### Elastic constant C44 and Young's modulus of crystals that contain caesium

Calculations with PBE in CP2K gave elastic constant C44 and Young's modulus for 18 crystals that contain caesium. The results are listed below.

```
crystal	structure	C44 (GPa)	Young's modulus (GPa)
Cs2PtI6	Fm-3m	5	10.65
Cs6I4O	R-3c	5	12.00
CsTlBrCl	P4mm	2	12.28
CsRbICl	R3m	8	14.01
CsNaCl2	R-3m	11	19.83
CsPbBr3	cubic perovskite	5	21.63
CsInPb2F6	R3	12	23.63
CsPbCl3	cubic perovskite	5	25.29
Cs2SnPbCl6	P4/mmm	6	25.82
Cs2AgAsCl6	Fm-3m	11	26.20
CsNaPb2F6	R3	15	28.66
CsHgCl3	cubic perovskite	10	29.48
CsCaCl3	cubic perovskite	11	35.28
CsAlS2	Fd-3m	26	38.00
CsPbF3	cubic perovskite	11	44.56
CsHgF3	cubic perovskite	14	45.65
CsCuCl3	cubic perovskite	24	47.77
CsCdF3	cubic perovskite	22	63.56
```

The elastic constant C44 is highest for CsAlS2 (26 GPa) and lowest for CsTlBrCl (2 GPa). Where the elastic constant C44 is higher, the Young's modulus is mostly higher too. Compare CsInPb2F6 and CsHgCl3. For CsInPb2F6, the elastic constant C44 is 12 GPa, for CsHgCl3 it is 10 GPa. So the elastic constant C44 of CsInPb2F6 is higher. But the Young's modulus of CsInPb2F6, 23.63 GPa, is lower than that of CsHgCl3, 29.48 GPa. 3 crystals contain iodine. Their mean elastic constant C44 is 6 GPa. For the others it is 12 GPa.